Calculations with PBEsol in VASP 6.6.1 gave the mean nearest-neighbour distance and formation energy of 9 crystals of space group C222. These values are collected in the table. Mean atomic mass depends only on the formula. It is not a result of the calculations.

```
crystal      mean nearest-neighbour distance (Å)  mean atomic mass (u)  formation energy (eV/atom)
Ge5Pb3                                    2.7404                123.09                      0.1927
Al4Pt2W3                                  2.6370                116.62                     −0.0875
Ta2VSi6                                   2.5155                 64.59                     −0.5653
Nb2CrSi6                                  2.5012                 45.15                     −0.5406
Y3AlIn4N8                                 2.2459                 54.06                     −0.7353
Ga4B2SbAsP4                               2.2400                 51.76                     −0.0575
Ta2NbVO8                                  1.9935                 52.81                     −2.6292
ZrTiGe2O8                                 1.9185                 34.36                     −2.4839
ZrHfSi2O8                                 1.8306                 37.82                     −3.0209
```

Crystals with a higher mean atomic mass mostly have a larger mean nearest-neighbour distance as well. Ta2NbVO8 is an exception. Its mean atomic mass is higher than that of Nb2CrSi6, 52.81 u against 45.15 u. Yet its mean nearest-neighbour distance is smaller, 1.9935 Å against 2.5012 Å.